We calculated the net spin moments per atom of 10 crystals that contain silver with PBEsol, using VASP 6.6.1. The results are listed below. Before the calculations, each structure was relaxed using PBE. Mean atomic masses need no calculation of the kind above. They are read off the chemical formula.

```
crystal,net moment per atom (μB),mean atomic mass (u)
AlGaCo2Ag2O6 (Pmm2),0.510,43.86
CrAgO2 (R-3m),0.750,47.97
Al7Co4Ag3 (P3m1),0.218,53.44
ZrCrAgS4 (P2/m),0.428,54.19
Mn3AgN (P-4m2),0.000,57.34
MnNi4Ag3 (I4/mmm),0.655,76.67
In4Co6AgPd (Pmm2),0.633,85.60
CeCuAgGe2 (I-4m2),0.151,91.36
Mn2In8CuAg (P422),0.005,99.99
CoAgPdPt (Pmmm),0.667,117.08
```

Sorting the rows by mean atomic mass leaves the net spin moment per atom without any recognisable pattern. Averaged over the 3 crystals that contain manganese, the net spin moment per atom is 0.220 μB. For the rest it is 0.480 μB. Of all entries, CrAgO2 has the largest net spin moment per atom (0.750 μB) and Mn3AgN the smallest net spin moment per atom (0.000 μB).